Sheets that contain sulfur: ionisation energy and electron affinity

The table lists the ionisation energy and electron affinity of 15 sheets that contain sulfur. All values were calculated with LDA in VASP 6.6.1. The atomic positions and cell shapes were taken from a prior PBE+D3(BJ) relaxation.

\begin{tabular}{lrrr}
\hline
crystal & form & ionisation energy (eV) & electron affinity (eV) \\
\hline
WSeS & 3 layers & 5.19 & 4.2 \\
PtSeS & 2 layers & 5.35 & 4.9 \\
PtS2 & 4 layers & 5.51 & 5.2 \\
In4Te2SeS & 2 layers & 5.53 & 4.7 \\
PdPtS4 & 2 layers & 5.64 & 5.5 \\
In2SeS & single layer & 5.80 & 4.0 \\
As2S3 & 2 layers & 5.89 & 4.3 \\
GaS & 4 layers & 5.92 & 4.3 \\
Hf4Se3S5 & single layer & 6.06 & 5.5 \\
Hf3SeS5 & 2 layers & 6.19 & 5.4 \\
SnSeS & 2 layers & 6.23 & 5.6 \\
InS & turned 180°, S over a hollow & 6.25 & 5.1 \\
Zr2PtSnS8 & single layer & 6.49 & 5.7 \\
Sn2SeS3 & single layer & 6.63 & 5.6 \\
ZrSnS4 & 2 layers & 6.66 & 6.6 \\
\hline
\end{tabular}

The electron affinity of ZrSnS4 is the largest in this set, at 6.6 eV. At the other end, In2SeS has an electron affinity of 4.0 eV. Crystals with a larger electron affinity tend to have a higher ionisation energy. The trend is not strict. Compare PtS2 with GaS. The electron affinity is 5.2 eV for PtS2 and 4.3 eV for GaS. The ionisation energy, however, is 5.51 eV for PtS2 and 5.92 eV for GaS, so that of PtS2 is lower. Splitting the table helps here. The 4 crystals that contain tin average 5.9 eV in electron affinity, and the rest average 4.8 eV.